Product of resistivity and mean free path and lattice parameter c in a set of crystals of the NiAs type that contain tellurium

For 6 crystals of the NiAs type that contain tellurium, the product of resistivity and mean free path and lattice parameter c were calculated with PBEsol using Quantum ESPRESSO, and the results are collected in the table below.

| crystal | resistivity × mean free path (×10⁻¹⁶ Ω m²) | c (Å) |
|---|---|---|
| NiTe | 8.178 | 5.183 |
| PdTe | 9.364 | 5.623 |
| RhTe | 10.025 | 5.615 |
| CoTe | 10.102 | 5.215 |
| ScTe | 17.295 | 6.952 |
| LaTe | 22.818 | 7.990 |

At 22.818 ×10⁻¹⁶ Ω m², the product of resistivity and mean free path of LaTe exceeds that of every other entry, and at 8.178 ×10⁻¹⁶ Ω m², the product of resistivity and mean free path of NiTe is below all the rest. Taken as a whole, the table suggests that a larger lattice parameter c usually accompanies a larger product of resistivity and mean free path. CoTe and PdTe illustrate an exception: the product of resistivity and mean free path of CoTe (10.102 ×10⁻¹⁶ Ω m²) is larger than that of PdTe (9.364 ×10⁻¹⁶ Ω m²), but the lattice parameter c of CoTe (5.215 Å) is smaller than that of PdTe (5.623 Å).